Results for crystals of space group P4/nmm: density and volume per atom

Calculations with PBE in VASP gave the density and volume per atom listed here for 13 crystals of space group P4/nmm. The mean atomic mass was derived from the formula rather than computed.

| crystal | mean atomic mass (u) | density (g/cm³) | volume per atom (Å³) |
|---|---|---|---|
| GdIrF | 123 | 11.04 | 18.5 |
| SrPrI | 118 | 4.02 | 48.9 |
| NaBe2 | 14 | 1.10 | 20.6 |
| Ca | 40 | 1.59 | 41.8 |
| NbCrCl | 60 | 5.23 | 19.1 |
| Ag2Pb | 141 | 10.30 | 22.7 |
| Rb2H | 57 | 1.73 | 55.1 |
| Rb2Cd | 94 | 2.66 | 59.0 |
| SmNb | 122 | 7.88 | 25.6 |
| TaSi | 105 | 10.97 | 15.8 |
| Ba | 137 | 3.56 | 64.1 |
| ZrTiTe | 89 | 5.99 | 24.6 |
| LaRuAsO | 83 | 7.46 | 18.4 |

Where the density was higher, the mean atomic mass was usually higher too. One exception was TaSi: its density was higher than that of Ba (10.97 g/cm³ against 3.56 g/cm³), yet its mean atomic mass was lower (105 u against 137 u). Although the atoms of Ba were heavier, its volume per atom of 64.1 Å³, against 15.8 Å³ for TaSi, made it the less dense of the two.